Values: elastic constant C13 and phonon-limited resistivity at 300 K of 11 crystals of space group P-6m2 that contain nitrogen, obtained from PBEsol calculations run in the unnamed plane-wave code.

<table>
<tr><th>crystal</th><th>C13 (GPa)</th><th>resistivity from phonons at 300 K (μΩ cm)</th></tr>
<tr><td>Zr2TaNbN4</td><td>167.90</td><td>25</td></tr>
<tr><td>Nb2WCN2</td><td>161.42</td><td>36</td></tr>
<tr><td>TaNb5N6</td><td>181.21</td><td>17</td></tr>
<tr><td>HfNb5N6</td><td>170.19</td><td>24</td></tr>
<tr><td>Zr2HfNbN4</td><td>161.04</td><td>35</td></tr>
<tr><td>TiNb2N3</td><td>126.29</td><td>34</td></tr>
<tr><td>ZrNb2MoN4</td><td>188.00</td><td>51</td></tr>
<tr><td>Zr3MoN4</td><td>184.83</td><td>114</td></tr>
<tr><td>TiMo3N4</td><td>206.33</td><td>36</td></tr>
<tr><td>ZrHfNb2N4</td><td>161.79</td><td>26</td></tr>
<tr><td>Nb5MoN6</td><td>194.11</td><td>30</td></tr>
</table>

These data show no clear trend of phonon-limited resistivity at 300 K with elastic constant C13. Averaged over the 4 crystals that contain molybdenum, the phonon-limited resistivity at 300 K is 58 μΩ cm, against 28 μΩ cm for the remainder.